Each row of the table belongs to one of 6 crystals that contain sulfur and shows its net spin moment per atom and band gap, as GPAW calculates them with r2SCAN. Before these calculations, the crystal structures were relaxed with PBEsol.

```
crystal     structure  net moment per atom (μB)  band gap (eV)
V2CuS4         spinel                     0.429          0.000
MnCu2SnS4       I-42m                     0.620          0.000
Mn3Co3S2O4       C2/m                     1.203          0.000
MnCdS2            R3m                     1.250          0.934
MnZnS2            R3m                     1.250          1.012
MnCdS2           P3m1                     1.250          1.020
```

The net spin moment per atom and the band gap tend to rise together: a larger net spin moment per atom usually comes with a larger band gap.